## Platinum-doped crystals that contain iridium: change in volume per atom, density of states near the Fermi level and distance to the site's neighbours

The table lists the change in volume per atom, density of states near the Fermi level and distance to the site's neighbours of 9 platinum-doped crystals that contain iridium, all calculated with PBEsol in the unnamed plane-wave code.

| crystal | crystal structure | defect | change in volume (%) | DOS within 0.4 eV of the Fermi level (states/eV per atom) | mean distance to neighbours (Å) |
|---|---|---|---|---|---|
| Ir5Sn7 | I4mm | Pt-doped, cell of 36 atoms | 0.38 | 0.36 | 2.787 |
| IrSn2 | fluorite | Pt-doped, cell of 24 atoms | 0.58 | 0.42 | 2.786 |
| Ir3Mo | P6_3/mmc | Pt-doped, cell of 24 atoms | 0.29 | 0.66 | 2.735 |
| VIr3 | Cu3Au type | Pt-doped, cell of 32 atoms | 0.19 | 0.69 | 2.701 |
| VIr | P4/mmm | Pt-doped, cell of 32 atoms | 0.15 | 1.03 | 2.692 |
| CrIr3 | Cu3Au type | Pt-doped, cell of 32 atoms | 0.25 | 0.76 | 2.689 |
| HfTiIr2Si4 | Pm | Pt-doped, cell of 32 atoms | 0.47 | 0.49 | 2.669 |
| LaIrSi3 | I4mm | Pt-doped, cell of 25 atoms | 0.24 | 0.33 | 2.418 |
| IrO2 | rutile | Pt-doped, cell of 24 atoms | 0.36 | 0.46 | 1.996 |

Pt-doped Ir5Sn7 shows the largest distance to the site's neighbours in the table (2.787 Å), Pt-doped IrO2 the smallest (1.996 Å). Between change in volume per atom and distance to the site's neighbours the table reveals no consistent trend.